For each of 8 crystals of space group P-6m2, the table gives degree of spin polarisation near the Fermi level and net spin moment per atom. These are PBEsol results obtained with CP2K. Geometry relaxation was done separately, with PBE+D3(BJ).

```json
[
  {"crystal": "VTeSe", "degree of spin polarisation (%)": 31.2, "net moment per atom (μB)": 0.3},
  {"crystal": "TaMnS4", "degree of spin polarisation (%)": 30.0, "net moment per atom (μB)": 0.2},
  {"crystal": "TaVSe4", "degree of spin polarisation (%)": 21.5, "net moment per atom (μB)": 0.1},
  {"crystal": "VWSe4", "degree of spin polarisation (%)": 27.6, "net moment per atom (μB)": 0.1},
  {"crystal": "TaVS4", "degree of spin polarisation (%)": 15.3, "net moment per atom (μB)": 0.1},
  {"crystal": "VWS4", "degree of spin polarisation (%)": 30.9, "net moment per atom (μB)": 0.1},
  {"crystal": "ReTeSe", "degree of spin polarisation (%)": 10.7, "net moment per atom (μB)": 0.1},
  {"crystal": "ReTeS", "degree of spin polarisation (%)": 8.3, "net moment per atom (μB)": 0.1}
]
```

Degree of spin polarisation near the Fermi level: maximum 31.2 % (VTeSe), minimum 8.3 % (ReTeS). In most cases, the higher the degree of spin polarisation near the Fermi level, the larger the net spin moment per atom. Against the tendency: degree of spin polarisation near the Fermi level 30.9 % for VWS4 and 30.0 % for TaMnS4, net spin moment per atom 0.1 μB and 0.2 μB. The net spin moment per atom of VWS4 is thus smaller despite its higher degree of spin polarisation near the Fermi level. For VTeSe and VWS4, degree of spin polarisation near the Fermi level is almost the same (31.2 %, 30.9 %), while net spin moment per atom is clearly not (0.3 μB, 0.1 μB). The mean degree of spin polarisation near the Fermi level is 25.3 % among the 5 crystals that contain vanadium and 16.3 % among the others.